The table covers 6 point defects in crystals that contain scandium. Its columns give the maximum gap near the Fermi level and maximum atomic spin moment, computed with HSE03 in VASP. The calculations used structures already relaxed with a different method, PBE.

| crystal | crystal structure | defect | max. gap near the Fermi level (eV) | max. spin moment of an atom (μB) |
|---|---|---|---|---|
| ScAlN2 | P3m1 | S-doped, cell of 36 atoms | 3.2 | 0.18 |
| ScAl5N6 | R3 | S-doped, cell of 24 atoms | 4.4 | 0.21 |
| ScAl2N3 | P-3m1 | C-doped, cell of 36 atoms | 2.5 | 0.31 |
| ScTaO4 | Cmmm | Sc-on-Ta antisite, cell of 24 atoms | 3.7 | 0.35 |
| Sc2Br3F3 | – | Se-doped, sheet, cell of 32 atoms | 2.1 | 0.51 |
| ScAlO3 | R3c | Al vacancy, cell of 39 atoms | 4.7 | 0.53 |

Sorting by maximum atomic spin moment does not sort by maximum gap near the Fermi level. In this set they seem unrelated. Of all the crystals here, the Al vacancy in ScAlO3 has the largest maximum gap near the Fermi level: 4.7 eV. At the other end sits Se-doped Sc2Br3F3, with 2.1 eV.